We calculate the density, degree of spin polarisation near the Fermi level and mean nearest-neighbour distance of 11 crystals of three elements with optB88-vdW, running VASP 6.6.1, and collect the results in this table. The mean atomic mass does not come from the calculations. It follows directly from the formula.

\begin{tabular}{lrrrrr}
\hline
crystal & structure & density (g/cm³) & mean atomic mass (u) & degree of spin polarisation (\%) & mean nearest-neighbour distance (Å) \\
\hline
CoNiO3 & R-3 & 6.2 & 33 & 90 & 1.8947 \\
TiCrC & P3m1 & 5.5 & 37 & 9 & 2.0288 \\
SrNiO2 & P4/mmm & 5.7 & 45 & 55 & 2.0943 \\
MgCu3O4 & P4/mmm & 6.1 & 35 & 18 & 2.1096 \\
NbCrN2 & P-6m2 & 7.3 & 43 & 61 & 2.1198 \\
TaCrN2 & P4/mmm & 10.8 & 65 & 5 & 2.1330 \\
TiNbN2 & P-6m2 & 6.7 & 42 & 13 & 2.1906 \\
Co3Pb2S2 & R-3m & 9.2 & 94 & 47 & 2.3446 \\
Al2CoNi & Heusler & 6.0 & 43 & 19 & 2.4857 \\
Mn3AlNi4 & Im-3m & 7.3 & 53 & 47 & 2.5120 \\
CoCu2Pt & R3m & 12.2 & 95 & 60 & 2.5593 \\
\hline
\end{tabular}

In these data, the density does not follow the degree of spin polarisation near the Fermi level in any clear way. With degrees of spin polarisation near the Fermi level of 61 % and 60 %, NbCrN2 and CoCu2Pt are almost alike in this respect. Their densities, 7.3 g/cm³ and 12.2 g/cm³, are not. For the 4 crystals that contain cobalt, the degree of spin polarisation near the Fermi level averages 54 %, compared with 30 % for the rest.